The table below lists the band gap and volume per atom of 7 crystals of space group Pmm2. All values were calculated with rev-vdW-DF2 in CP2K. One caution: these calculations can't show whether every crystal here can be made. Some are only known on paper.

```
crystal    band gap (eV)  volume per atom (Å³)
ReWMo2S8            0.00                  18.0
TaWN2               0.00                  10.5
WMo3S8              0.85                  18.1
WMo3Te8             0.75                  26.4
Al3InP3N            0.89                  18.8
TiNbW2Si4           0.00                  15.1
WMo3Se8             0.87                  21.0
```

There is a tendency here: a larger volume per atom usually goes along with a larger band gap. The trend is not followed by WMo3Te8 and Al3InP3N. The volume per atom of WMo3Te8 is larger (26.4 Å³, against 18.8 Å³ for Al3InP3N), while the band gap of WMo3Te8, at 0.75 eV, is smaller than the 0.89 eV of Al3InP3N. The volume per atom is almost equal for ReWMo2S8 (18.0 Å³) and WMo3S8 (18.1 Å³). Their band gap, however, differs clearly, with 0.00 eV for ReWMo2S8 and 0.85 eV for WMo3S8. For WMo3S8 0.85 eV, WMo3Se8 0.87 eV, WMo3Te8 0.75 eV, where one element moves down its group and the rest stays the same, the band gap does not follow a single direction.